**Table of density, formation energy and maximum atomic spin moment for crystals that contain phosphorus**

The calculations used PBE+D3(BJ) as implemented in the unnamed plane-wave code. They were carried out for 6 crystals that contain phosphorus. The table gives the resulting density, formation energy and maximum atomic spin moment. The mean atomic mass depends only on the formula. It is not an output of the calculations.

\begin{tabular}{lrrrr}
\hline
crystal & density (g/cm³) & formation energy (eV/atom) & max. spin moment of an atom (μB) & mean atomic mass (u) \\
\hline
MgTiP2S6 (C2) & 2.77 & -0.8085 & 1.054 & 32.65 \\
NiPS3 (C2/m) & 3.48 & -0.3440 & 1.216 & 37.17 \\
MgTiP2Se6 (C2) & 4.48 & -0.5400 & 0.749 & 60.79 \\
VPSe2S2 (P3m1) & 4.58 & -0.3179 & 0.673 & 50.66 \\
MgTiP2Te6 (C2) & 5.35 & -0.2462 & 0.455 & 89.97 \\
VBiP2Br2 (Pm) & 5.62 & -0.2587 & 0.269 & 80.28 \\
\hline
\end{tabular}

- NiPS3 has the largest maximum atomic spin moment of the table, 1.216 μB. VBiP2Br2 has the smallest, 0.269 μB.
- The density and the maximum atomic spin moment tend to move in opposite directions. This holds for most entries.
- NiPS3 does not fit this pattern when set beside MgTiP2S6. Its density is higher, 3.48 g/cm³ against 2.77 g/cm³. Its maximum atomic spin moment is larger, 1.216 μB against 1.054 μB.
- Split the table into the 3 crystals that contain sulfur and the others. The mean maximum atomic spin moment is 0.981 μB in the first group. It is 0.491 μB in the second.
- The series MgTiP2S6 1.054 μB, MgTiP2Se6 0.749 μB, MgTiP2Te6 0.455 μB follows one group of the periodic table downward. Each step lowers the maximum atomic spin moment.